### Table of crystals of space group Pc that contain sulfur with lattice parameter c, mean nearest-neighbour distance and lattice parameter b

We calculated the lattice parameter c, mean nearest-neighbour distance and lattice parameter b of 7 crystals of space group Pc that contain sulfur. The method was PET-MAD-S 1.6. The calculations ran in UPET. The mean atomic mass comes from the formula alone. No calculation was needed for it.

\begin{tabular}{lrrrr}
\hline
crystal & c (Å) & mean atomic mass (u) & mean nearest-neighbour distance (Å) & b (Å) \\
\hline
ZrWS4 & 6.36 & 67 & 2.443 & 6.03 \\
Ru2SnSeS2 & 6.20 & 77 & 2.378 & 6.07 \\
GeSeS & 6.22 & 61 & 2.278 & 8.19 \\
CdCu2SnSe2S2 & 8.07 & 73 & 2.377 & 8.10 \\
Pd2TeSeS2 & 8.20 & 81 & 2.333 & 5.87 \\
HfWS4 & 6.36 & 82 & 2.443 & 6.01 \\
ZrTiS4 & 6.04 & 45 & 2.454 & 6.24 \\
\hline
\end{tabular}

The mean atomic mass and the lattice parameter b tend to move in opposite directions. There may be exceptions. Not every pair follows the trend. For Ru2SnSeS2, the mean atomic mass is 77 u and the lattice parameter b is 6.07 Å. For ZrWS4, they are 67 u and 6.03 Å. So Ru2SnSeS2 has the higher mean atomic mass but the larger lattice parameter b. 4 crystals in the table contain selenium. Their mean lattice parameter b is 7.06 Å. The mean for the others is 6.09 Å. No crystal in the table has a lattice parameter b above that of GeSeS, which is 8.19 Å. No crystal has one below that of Pd2TeSeS2, which is 5.87 Å.

These calculations do not settle whether each crystal can be made. Several may exist only on paper.